CP2K calculations with rev-vdW-DF2 gave the mean nearest-neighbour distances of the 9 crystals of space group Imm2 set out in the table. No calculation was needed for the mean atomic mass, which is fixed by the formula.

| crystal | mean atomic mass (u) | mean nearest-neighbour distance (Å) |
|---|---|---|
| TaNbMo2S8 | 60.2 | 2.44 |
| NbSbI4Cl4 | 86.4 | 2.61 |
| GaIn2Sb3 | 110.8 | 2.76 |
| Si2Sn | 58.3 | 2.46 |
| CsRbPdIBr5 | 94.6 | 2.82 |
| ZrHfTiN3 | 59.9 | 2.20 |
| NiCuRu | 74.4 | 2.56 |
| WSeS | 98.3 | 2.46 |
| La2AlPtSn2 | 122.9 | 2.88 |

Mean atomic mass and mean nearest-neighbour distance broadly go together here: a higher mean atomic mass usually comes with a larger mean nearest-neighbour distance. Compare WSeS and NbSbI4Cl4. Although WSeS has the higher mean atomic mass (98.3 u, with 86.4 u for NbSbI4Cl4), its mean nearest-neighbour distance is smaller, at 2.46 Å against 2.61 Å.